## Net spin moment per atom and mean nearest-neighbour distance computed for crystals of two elements

VASP was used to calculate net spin moment per atom and mean nearest-neighbour distance at the r2SCAN level for 6 crystals of two elements, and the table reports the values obtained. Unlike the other quantities, the mean atomic mass requires no calculation of the crystal. It is fixed by the formula.

```
crystal,structure,net moment per atom (μB),mean nearest-neighbour distance (Å),mean atomic mass (u)
FeF2,P4_2/mnm,0.000,1.976,31.28
CrO,P4_2/mmc,0.000,1.991,34.00
CoCu,NiAs type,0.907,2.476,61.24
FeCu7,Fm-3m,0.368,2.545,62.58
CoGe,CsCl type,0.461,2.511,65.78
VPd3,I4/mmm,0.000,2.719,92.55
```

The largest value of mean nearest-neighbour distance is found for VPd3, the smallest for FeF2. The two values are 2.719 Å and 1.976 Å. In general, where the mean nearest-neighbour distance is larger, the mean atomic mass is higher too. FeCu7 and CoGe deviate from this tendency. FeCu7 has the larger mean nearest-neighbour distance of the two (2.545 Å against 2.511 Å), yet its mean atomic mass is lower than that of CoGe (62.58 u against 65.78 u).